Listed below are 19 crystals that contain caesium together with their band gaps. The values come from r2SCAN calculations performed in GPAW. Before these calculations, all structures were relaxed with PBEsol. Of the quantities listed, the mean atomic mass is the one determined by the formula and not by the calculations.

```json
[
  {"crystal": "Cs2TeBr3Cl3", "structure": "Fmm2", "mean atomic mass (u)": 82, "band gap (eV)": 2.337},
  {"crystal": "CsKTlAgCl6", "structure": "P4/nmm", "mean atomic mass (u)": 70, "band gap (eV)": 0.000},
  {"crystal": "CsBC7", "structure": "Amm2", "mean atomic mass (u)": 25, "band gap (eV)": 0.493},
  {"crystal": "CsI", "structure": "CsCl type", "mean atomic mass (u)": 130, "band gap (eV)": 4.558},
  {"crystal": "Cs2Pd2PtS4", "structure": "Fmmm", "mean atomic mass (u)": 89, "band gap (eV)": 1.560},
  {"crystal": "CsPbI2Br", "structure": "Pmmm", "mean atomic mass (u)": 135, "band gap (eV)": 2.523},
  {"crystal": "CsRbYTlCl6", "structure": "F-43m", "mean atomic mass (u)": 72, "band gap (eV)": 4.340},
  {"crystal": "CsSr2AsI2", "structure": "P-6m2", "mean atomic mass (u)": 106, "band gap (eV)": 0.848},
  {"crystal": "Cs2HgCl4", "structure": "P2_1", "mean atomic mass (u)": 87, "band gap (eV)": 3.519},
  {"crystal": "CsLaCl4", "structure": "R-3m", "mean atomic mass (u)": 69, "band gap (eV)": 4.862},
  {"crystal": "CsRbHfF6", "structure": "P3m1", "mean atomic mass (u)": 57, "band gap (eV)": 8.240},
  {"crystal": "Cs3TeH", "structure": "Pm-3m", "mean atomic mass (u)": 105, "band gap (eV)": 2.711},
  {"crystal": "CsRbGe2Cl6", "structure": "Pm", "mean atomic mass (u)": 58, "band gap (eV)": 4.044},
  {"crystal": "CsCl", "structure": "CsCl type", "mean atomic mass (u)": 84, "band gap (eV)": 5.852},
  {"crystal": "CsW2O6", "structure": "Fd-3m", "mean atomic mass (u)": 66, "band gap (eV)": 0.000},
  {"crystal": "CsSnF3", "structure": "cubic perovskite", "mean atomic mass (u)": 62, "band gap (eV)": 1.652},
  {"crystal": "CsRbScTlCl6", "structure": "F-43m", "mean atomic mass (u)": 68, "band gap (eV)": 3.578},
  {"crystal": "Cs2Pt3S4", "structure": "Fmmm", "mean atomic mass (u)": 109, "band gap (eV)": 1.853},
  {"crystal": "CsIF2", "structure": "R-3m", "mean atomic mass (u)": 74, "band gap (eV)": 2.961}
]
```

For CsRbHfF6 the mean atomic mass is 57 u and the band gap 8.240 eV. For CsRbGe2Cl6 the values are 58 u and 4.044 eV, so only the band gap differs appreciably. No clear relation between the mean atomic mass and the band gap is apparent in this table. For the 4 entries that contain rubidium, the band gap averages 5.050 eV. The corresponding mean for the other entries is 2.382 eV.